# Calculated density and mean nearest-neighbour distance of crystals that contain aluminium

This table holds 8 crystals that contain aluminium. The density and mean nearest-neighbour distance shown for each were calculated with rigid-ion Morse in LAMMPS.

| crystal | structure | density (g/cm³) | mean nearest-neighbour distance (Å) |
|---|---|---|---|
| ScAlSi2O7 | C2 | 3.38 | 1.67 |
| MgTiAl2O6 | P4/mmm | 3.76 | 1.97 |
| Al2O3 | R3m | 3.85 | 1.84 |
| CaTiAl2O6 | P4/mmm | 3.95 | 1.98 |
| ScAlO3 | cubic perovskite | 4.00 | 1.99 |
| SrTiAl2O6 | P4/mmm | 4.58 | 2.00 |
| Zn2Al2O5 | P6_3/mmc | 4.86 | 1.89 |
| BaTiAl2O6 | P4/mmm | 5.18 | 2.02 |

On the whole, mean nearest-neighbour distance rises with density in this table, though not in every case. There are exceptions, such as Zn2Al2O5 and CaTiAl2O6: Zn2Al2O5 has the higher density (4.86 g/cm³ against 3.95 g/cm³), yet its mean nearest-neighbour distance is smaller (1.89 Å against 1.98 Å). I find a steady rise in the mean nearest-neighbour distance along MgTiAl2O6 1.97 Å, CaTiAl2O6 1.98 Å, SrTiAl2O6 2.00 Å, BaTiAl2O6 2.02 Å, a series in which just one element moves down a group.